Point defects in crystals that contain antimony: maximum shift of a host atom and outward shift of the neighbours

For 19 point defects in crystals that contain antimony, the table gives maximum shift of a host atom and outward shift of the neighbours. The values come from PBE+D3(BJ) calculations that I run in the unnamed plane-wave code.

```
crystal,crystal structure,defect,max. shift of a host atom (Å),mean outward shift of neighbours (Å)
BiSbTe3,Cm,"Bi-on-Te antisite (site 2 of 9), cell of 40 atoms",0.059,-0.018
Bi3Sb3Te5Se4,Cm,"Te-on-Se antisite (next to 1 Bi and 2 Sb), cell of 30 atoms",0.064,0.040
BiSb5Te9,Cm,"Sb-on-Te antisite (site 9 of 9), cell of 30 atoms",0.087,-0.069
BiSbSe3,R3m,"Sb-on-Se antisite (next to 3 Sb), −0.5% biaxial strain in the (0001) plane, cell of 35 atoms",0.114,-0.062
SbAs7,Pm,"Sb-on-As antisite (site 5 of 7), cell of 64 atoms",0.120,0.069
InSb3Te6,R3m,"Sb vacancy (site 3 of 3), cell of 29 atoms",0.160,-0.074
BiSb3Te5Se,R3m,"Te-on-Sb antisite (site 1 of 3), cell of 30 atoms",0.162,0.027
Bi2Sb4Te7Se2,Cm,"Sb vacancy (site 3 of 4), cell of 29 atoms",0.182,-0.105
BiSbTe2Se,C2/m,"Se-on-Bi antisite, cell of 30 atoms",0.247,-0.035
Sb2Se3,Pnma,"Sb vacancy (6-fold site), cell of 39 atoms",0.280,-0.061
BiSb3Te3S3,R3m,"Te vacancy (next to 3 Sb), cell of 29 atoms",0.403,-0.247
BiSbS3,P2_1/m,"S-on-Sb antisite, cell of 30 atoms",0.444,0.022
Sb4Te3S3,P1,"Te vacancy (site 3 of 3), cell of 39 atoms",0.471,-0.198
Bi3SbTe6,R3m,"Bi vacancy (site 1 of 3), cell of 29 atoms",0.498,-0.010
InBi4SbTe9,P1,"Bi vacancy (site 4 of 4), cell of 29 atoms",0.508,-0.033
BiSb2I2Br,Pmn2_1,"Bi-on-Br antisite, cell of 36 atoms",0.608,-0.128
Bi2Sb4Te9,Cm,"Te vacancy (site 6 of 9), cell of 29 atoms",0.613,-0.151
BiSbN2F2,C2/c,"Sb vacancy, cell of 23 atoms",0.846,0.345
Sb4As3Br3,C2/m,"Sb vacancy (site 2 of 2), cell of 39 atoms",0.962,-0.034
```

The outward shift of the neighbours is largest for the Sb vacancy in BiSbN2F2, at 0.345 Å, and smallest for the Te vacancy in BiSb3Te3S3, at -0.247 Å. I see no clear relation between the outward shift of the neighbours and the maximum shift of a host atom in this table. The crystals that contain sulfur (3 of them) have a mean outward shift of the neighbours of -0.141 Å, the others one of -0.019 Å.